# Gap between filled and empty levels and change in volume per atom of point defects in crystals that contain oxygen, calculated values

Here are the calculated gap between filled and empty levels and change in volume per atom for 19 point defects in crystals that contain oxygen, obtained with r2SCAN in the unnamed code.

```
crystal	crystal structure	defect	gap between filled and empty levels (eV)	change in volume (%)
WO3	P4/nmm	25% Ti	0.00	-0.144
SiO2	P3_221	Ga-doped, cell of 27 atoms	0.00	3.434
AgMo2BiO8	I-4	V-doped, cell of 24 atoms	0.00	-2.826
SnO2	Pbcn	12.5% F	0.00	6.142
NbAlO4	Pbcn	Hg-doped, cell of 48 atoms	0.00	2.967
ThGeO4	I4_1/amd	La-doped, cell of 36 atoms	0.00	0.589
GaAgO2	Pna2_1	Pb-doped, cell of 32 atoms	0.00	3.136
Sr4SnO6	R-3c	Ga-doped, cell of 44 atoms	0.03	-1.058
HfPbO3	R3c	Ag-doped, cell of 30 atoms	0.28	-2.795
In2Ge2O7	C2/m	Bi-doped, cell of 33 atoms	0.50	2.145
MnAlO3	P-1	F-doped, cell of 30 atoms	0.61	1.569
BiVO4	I4_1/a	Ge-doped, cell of 24 atoms	0.86	-0.710
Bi2SeO2	I4/mmm	25% Ga	0.92	-2.091
Ba2ZrO4	I4/mmm	V-doped, cell of 35 atoms	1.12	-2.245
CaTiGeO5	C2/c	V-doped, cell of 32 atoms	1.17	-1.042
TaNO	P2_1/c	As-doped, cell of 48 atoms	1.37	3.008
YGaO3	P6_3cm	S-doped, cell of 30 atoms	3.15	4.469
MgO2	Pa-3	Ba-doped, cell of 48 atoms	3.97	5.037
ZrO2	P2_1/c	Sn-doped, cell of 24 atoms	3.97	0.195
```

- Of the crystals in the table, SnO2 with 12.5% F has the largest change in volume per atom, 6.142 %, and V-doped AgMo2BiO8 the smallest change in volume per atom, -2.826 %.
- For this set, the gap between filled and empty levels and the change in volume per atom appear unrelated.
- Averaged over the 3 crystals that contain bismuth, the change in volume per atom is -1.876 %, against 1.588 % for the rest.